Crystals that contain gallium: volume per atom and density

In this exercise we look at 13 crystals that contain gallium. Their volume per atom and density were calculated with PBE, using the unnamed plane-wave code, and are listed in the table. Only the formula is needed for the mean atomic mass, so it does not depend on the calculations.

\begin{tabular}{lrrr}
\hline
crystal & mean atomic mass (u) & volume per atom (Å³) & density (g/cm³) \\
\hline
GaH3 (Cu3Au type) & 18.2 & 6.86 & 4.4 \\
Al5GaP6 (P31m) & 32.5 & 20.89 & 2.6 \\
GaH (P6/mmm) & 35.4 & 11.82 & 5.0 \\
Ga2O3 (Pm-3m) & 37.5 & 11.16 & 5.6 \\
GaP2 (Pa-3) & 43.9 & 18.21 & 4.0 \\
Ga2SnO4 (R-3m) & 46.0 & 13.59 & 5.6 \\
GaP (wurtzite) & 50.3 & 20.85 & 4.0 \\
Ga2N (F-43m) & 51.2 & 15.93 & 5.3 \\
ScGa5S (P6/mmm) & 60.8 & 38.99 & 2.6 \\
Ga3InP2 (P6/mmm) & 64.3 & 33.35 & 3.2 \\
GaIn3P4 (Pm-3m) & 67.3 & 20.36 & 5.5 \\
GaIn3P4 (I-42m) & 67.3 & 24.92 & 4.5 \\
Ga3As (P-6m2) & 71.0 & 29.85 & 4.0 \\
\hline
\end{tabular}

- In most cases, a crystal with a larger volume per atom has a lower density.
- Against this tendency, GaIn3P4 (Pm-3m) has a larger volume per atom than GaH3 (20.36 Å³ against 6.86 Å³) and still a higher density (5.5 g/cm³ against 4.4 g/cm³).
- In this pair the denser crystal is GaIn3P4 (Pm-3m), despite its larger volume per atom. Its atoms are heavier on average (67.3 u against 18.2 u for GaH3), and because density is mean atomic mass divided by volume per atom, that explains the result.
- At the top of the range of volume per atom is ScGa5S with 38.99 Å³. At the bottom is GaH3 with 6.86 Å³.